Formation energy, maximum atomic spin moment and volume per atom across crystals that contain manganese

The rows hold 10 crystals that contain manganese. Their formation energy, maximum atomic spin moment and volume per atom are calculated values, obtained with r2SCAN in the unnamed plane-wave code. Mean atomic masses follow from the formulas. They are not results of the calculations.

```
crystal	formation energy (eV/atom)	max. spin moment of an atom (μB)	volume per atom (Å³)	mean atomic mass (u)
Mn2AuPd (Pmmm)	-0.4248	4.1	15.5	103
Mn2CdReGe2 (Cccm)	0.0933	3.6	17.8	92
MnInAsSe (R3m)	-0.6088	4.5	27.2	81
Ba2Mn2As2O (P6_3/mmc)	-1.4446	3.9	24.5	79
Mn2CoNi12Pt (I4/mmm)	-0.1141	3.6	11.3	67
CaLa2MnO6 (R-3)	-3.1810	2.6	13.0	47
Mn2C (I4/mcm)	0.2695	2.6	9.4	41
MnNi6O8 (Fm-3m)	-1.2882	2.5	9.7	36
ScMnO3 (R-3c)	-2.8181	3.4	10.5	30
V2Mn2O7 (C2/m)	-2.4300	4.0	12.4	29
```

Where the volume per atom is larger, the maximum atomic spin moment is mostly larger too. Mn2CdReGe2 and V2Mn2O7 go against this. Mn2CdReGe2 has the larger volume per atom (17.8 Å³ against 12.4 Å³) but the smaller maximum atomic spin moment (3.6 μB against 4.0 μB). At the top for maximum atomic spin moment stands MnInAsSe, with 4.5 μB. At the bottom stands MnNi6O8, with 2.5 μB.